## The work function, band gap, mean nearest-neighbour distance and density of states near the Fermi level of films with (11-20) faces

The table lists the work function, band gap, mean nearest-neighbour distance and density of states near the Fermi level of 14 films with (11-20) faces. The values were calculated with r2SCAN in the unnamed code.

| crystal | crystal structure | film | work function (eV) | band gap (eV) | mean nearest-neighbour distance (Å) | DOS within 0.2 eV of the Fermi level (states/eV per atom) |
|---|---|---|---|---|---|---|
| Zr2S(11-20) | CdI2 type | 3.5 Å | 3.7 | 0.00 | 2.5787 | 1.6 |
| VP(11-20) | NiAs type | 12.4 Å | 4.6 | 0.00 | 2.3359 | 0.8 |
| ScTe(11-20) | NiAs type | 14.1 Å | 3.4 | 0.00 | 2.8946 | 0.7 |
| TiTaC(11-20) | P3m1 | 6.1 Å | 3.3 | 0.00 | 2.0682 | 0.7 |
| ZrMoN2(11-20) | P-6m2 | 7.4 Å | 3.7 | 0.00 | 2.1048 | 0.7 |
| Sc2BiP(11-20) | P6_3/mmc | 9.4 Å | 4.2 | 0.00 | 2.6746 | 0.5 |
| WN(11-20) | WC type | 7.2 Å | 4.5 | 0.00 | 2.1302 | 0.5 |
| CuBi(11-20) | NiAs type | 11.1 Å | 4.3 | 0.00 | 2.6584 | 0.5 |
| NbGe2(11-20) | P6_222 | 8.2 Å | 4.2 | 0.00 | 2.6257 | 0.5 |
| NbN(11-20) | WC type | 10.3 Å | 4.1 | 0.00 | 2.1662 | 0.4 |
| MgAl(11-20) | R-3m | 9.2 Å | 3.6 | 0.00 | 2.8615 | 0.4 |
| CoNiSi4(11-20) | – | 9 Å, Co at the surface | 5.1 | 0.00 | 2.2892 | 0.4 |
| TaSi2(11-20) | P6_222 | 8.7 Å | 4.2 | 0.00 | 2.5325 | 0.3 |
| NbWSi2C4(11-20) | P3m1 | 4.7 Å | 4.3 | 0.00 | 1.8905 | 0.2 |

The mean nearest-neighbour distance ranges from 1.8905 Å for NbWSi2C4(11-20) to 2.8946 Å for ScTe(11-20). These crystals show no clear trend in the mean nearest-neighbour distance with the work function.